**Results for crystals of space group Pm: minimum direct gap and volume per atom**

The minimum direct gap and volume per atom of 17 crystals of space group Pm are listed below. They were computed with CP2K, using LDA. The mean atomic mass follows directly from the formula. No calculation is needed for it.

```
crystal      minimum direct gap (eV)  mean atomic mass (u)  volume per atom (Å³)
Bi3SbTe3Se3                     0.20                136.84                29.654
Si3Sn                           0.24                 50.74                22.517
AlGa2InSb4                      0.30                 96.04                29.312
Si7Ge                           0.35                 33.65                19.801
ZnCd2HgTe4                      0.38                125.15                31.995
Zn5HgSe6                        0.57                 83.44                22.772
Al4SbAs2P                       0.80                 51.31                23.089
SnSeS                           0.83                 76.58                23.078
Al4Te2SeS                       0.89                 59.27                26.259
Al8Se7S                         1.05                 50.04                23.606
CdSnH2O4                        1.15                 37.14                 9.703
Al2GaAsN4                       1.30                 31.83                11.204
Al8As5P3                        1.33                 42.71                21.424
Al8As3P5                        1.65                 37.22                20.842
Si2GeSn3N8                      1.84                 42.64                13.049
AlGa5N6                         2.16                 38.30                11.046
GaAlN2                          3.12                 31.18                10.691
```

In most cases, a larger minimum direct gap goes with a smaller volume per atom. The tendency fails for Al8Se7S and Si7Ge. Of the two, Al8Se7S has the larger minimum direct gap, with 1.05 eV against 0.35 eV. But the volume per atom of Al8Se7S is larger: 23.606 Å³ against 19.801 Å³. Of all crystals in the table, GaAlN2 has the largest minimum direct gap, at 3.12 eV. The smallest minimum direct gap belongs to Bi3SbTe3Se3, at 0.20 eV. Among the crystals, 4 contain nitrogen. Their mean minimum direct gap is 2.10 eV, against 0.75 eV for the rest.